Calculated change in volume per atom and density of states near the Fermi level of point defects in crystals that contain hafnium

For 12 point defects in crystals that contain hafnium, the change in volume per atom and density of states near the Fermi level were computed at the r2SCAN level with the unnamed code. The results are collected in the table.

```
crystal     crystal structure                      defect  change in volume (%)  DOS within 0.4 eV of the Fermi level (states/eV per atom)
ZrHf2Ta3N6               P3m1   S-doped, cell of 48 atoms                   2.0                                                      0.287
HfTi4N5                  R-3m                        5% O                   0.1                                                      0.387
Zr7HfN8                  C2/m  Pb-doped, cell of 32 atoms                   2.6                                                      0.313
Hf2Ti4C3N3                 C2   S-doped, cell of 36 atoms                   3.0                                                      0.303
Hf3Ti2N5                 R-3m                    8.33% Zr                   0.2                                                      0.347
HfC                 rock salt                     6.25% F                   0.5                                                      0.180
ZrHfTi2Si8                 Cm   V-doped, cell of 24 atoms                  -1.1                                                      0.319
HfTi4N4                  I4/m  Pb-doped, cell of 36 atoms                   2.8                                                      0.460
HfNbCN                    R3m                    14.3% Zr                   0.3                                                      0.310
ZrHfN                  Pmn2_1   O-doped, cell of 24 atoms                  -0.2                                                      0.408
HfNb3Mo2N6               P3m1                     16.7% O                   3.4                                                      0.407
Hf4Ti3N7                 R-3m                     14.3% O                   0.3                                                      0.384
```

No systematic connection is found between the change in volume per atom and the density of states near the Fermi level of the crystals listed. Among the crystals listed, Pb-doped HfTi4N4 has the highest density of states near the Fermi level, at 0.460 states/eV per atom, and HfC with 6.25% F the lowest, at 0.180 states/eV per atom.